## Computed elastic constant C44, minimum optical phonon frequency and elastic constant C33 for a set of crystals of space group P3m1 that contain oxygen

This table summarises the elastic constant C44, minimum optical phonon frequency and elastic constant C33 of 12 crystals of space group P3m1 that contain oxygen. Each value comes from a MACE-MPA-0 calculation run in MACE.

```
crystal    C44 (GPa)  min. optical phonon at Γ (cm⁻¹)  C33 (GPa)
YScTi2O6          87                            98.05     224.70
LaLu2ScO6         71                            59.41     165.22
LaYSc2O6          69                            76.07     177.78
SrCeO3            52                           101.68     111.24
MgCo2O3           48                            62.39     188.26
SrPbO3            41                            79.89      97.44
MgZn4CoO6         38                            52.52     187.16
Mg4SiSnO8         37                            94.79     272.21
CdGeCO            24                            53.25     199.69
MgCd3O4           20                            39.44     147.07
CdCu2O3            8                            16.70     172.79
MgCd2GeO4          3                            32.00     110.14
```

The elastic constant C44 and the minimum optical phonon frequency broadly move together: crystals with a higher elastic constant C44 mostly show a higher minimum optical phonon frequency. The tendency does not hold for LaLu2ScO6 and Mg4SiSnO8. The elastic constant C44 is 71 GPa for LaLu2ScO6 and 37 GPa for Mg4SiSnO8, while the minimum optical phonon frequency is 59.41 cm⁻¹ and 94.79 cm⁻¹ respectively, so the minimum optical phonon frequency of LaLu2ScO6 is lower. Of the crystals listed, YScTi2O6 has the highest elastic constant C44 (87 GPa) and MgCd2GeO4 the lowest (3 GPa). For the 3 entries that contain scandium, the mean elastic constant C44 comes to 76 GPa. For all other entries it is 30 GPa.